The 10 oxygen vacancies in the table were treated with r2SCAN in VASP 6.6.1, and their defect formation energy, gap between filled and empty levels and outward shift of the neighbours are given as calculated.

```
crystal        crystal structure                                               defect  defect formation energy (eV)  gap between filled and empty levels (eV)  mean outward shift of neighbours (Å)
Ca4Sb2O                   I4/mmm                          O vacancy, cell of 34 atoms                           6.7                                      0.53                                   0.1
Sc2SO2                  P6_3/mmc                          O vacancy, cell of 29 atoms                           6.3                                      0.81                                   0.1
LiNbO2                  P6_3/mmc                          O vacancy, cell of 31 atoms                           6.1                                      1.27                                   0.0
Mg5ZnO6                    P-6m2            O vacancy (site 1 of 4), cell of 35 atoms                           7.1                                      1.13                                   0.0
Ta3NbO10                      P1           O vacancy (site 8 of 10), cell of 27 atoms                           6.6                                      0.72                                   0.0
SiGeO4                   P-42_1m  O vacancy (next to 1 Ge and 2 Si), cell of 23 atoms                           5.6                                      3.07                                   0.0
TeO2                    P4_12_12                          O vacancy, cell of 23 atoms                           1.1                                      1.87                                  -0.1
Hf4Ti2SiGeO16              P-4m2            O vacancy (site 2 of 4), cell of 23 atoms                           6.5                                      1.14                                  -0.1
Li2SiO3                   Cmc2_1            O vacancy (4-fold site), cell of 35 atoms                           6.1                                      4.65                                  -0.2
Al2SiO5                     Pnma  O vacancy (next to 1 Al and 1 Si), cell of 31 atoms                           6.1                                      5.23                                  -0.3
```

Ordered by defect formation energy, the crystals fall roughly into the reverse order of gap between filled and empty levels. One departure from this trend concerns the O vacancy in Al2SiO5 and the O vacancy in TeO2. Although the defect formation energy of the O vacancy in Al2SiO5 is higher (6.1 eV versus 1.1 eV), its gap between filled and empty levels is larger (5.23 eV versus 1.87 eV). No crystal in the table exceeds the O vacancy in Mg5ZnO6 in defect formation energy, at 7.1 eV, and none falls below the O vacancy in TeO2, at 1.1 eV.

Each defect is neutral, and its energy counts atoms as exchanged with the pure elements.